The entries in the table are the change in volume per atom, distance to the site's neighbours, substitution energy and maximum gap near the Fermi level of 8 point defects in crystals that contain caesium, computed with PBEsol in the unnamed code.

```
crystal	crystal structure	defect	change in volume (%)	mean distance to neighbours (Å)	substitution energy (eV)	max. gap near the Fermi level (eV)
Cs3Rb3IBr2Cl3	Cmm2	Se-doped, cell of 36 atoms	-0.1	3.84	2.93	3.2
Cs2TeCl6	Fm-3m	Bi-doped, cell of 36 atoms	-0.3	2.63	-0.31	2.4
Cs3RbF4	Pm-3m	Ba-doped, cell of 32 atoms	3.5	2.59	0.22	4.9
Cs2AlAgCl6	Fm-3m	Ge-doped, cell of 40 atoms	1.1	2.50	2.85	2.1
Cs4CdAsP	R3m	Li-doped, cell of 28 atoms	-0.9	2.40	0.73	0.6
Cs2PtIBr3	Amm2	Se-doped, cell of 28 atoms	-0.4	2.34	1.61	1.0
CsLiMoO4	F-43m	Co-doped, cell of 28 atoms	0.9	1.88	4.40	1.9
Cs4AgAu3O4	Fmm2	Co-doped, cell of 36 atoms	-0.6	1.76	0.27	0.7
```

The largest maximum gap near the Fermi level in the table belongs to Ba-doped Cs3RbF4 (4.9 eV), the smallest to Li-doped Cs4CdAsP (0.6 eV). If the crystals are compared in pairs, the one with the larger maximum gap near the Fermi level mostly has the larger change in volume per atom too.

An exception is found in Se-doped Cs3Rb3IBr2Cl3 and Ge-doped Cs2AlAgCl6, where the crystal with the larger maximum gap near the Fermi level, Se-doped Cs3Rb3IBr2Cl3 (3.2 eV against 2.1 eV), has the smaller change in volume per atom, −0.1 % against 1.1 %. One more exception involves Bi-doped Cs2TeCl6 and Co-doped CsLiMoO4. If we compare the two, the maximum gap near the Fermi level of Bi-doped Cs2TeCl6 is larger, 2.4 eV against 1.9 eV. Its change in volume per atom, however, is smaller: −0.3 % for Bi-doped Cs2TeCl6 and 0.9 % for Co-doped CsLiMoO4.

Each defect is neutral, and its energy is given for atoms exchanged with the pure elements.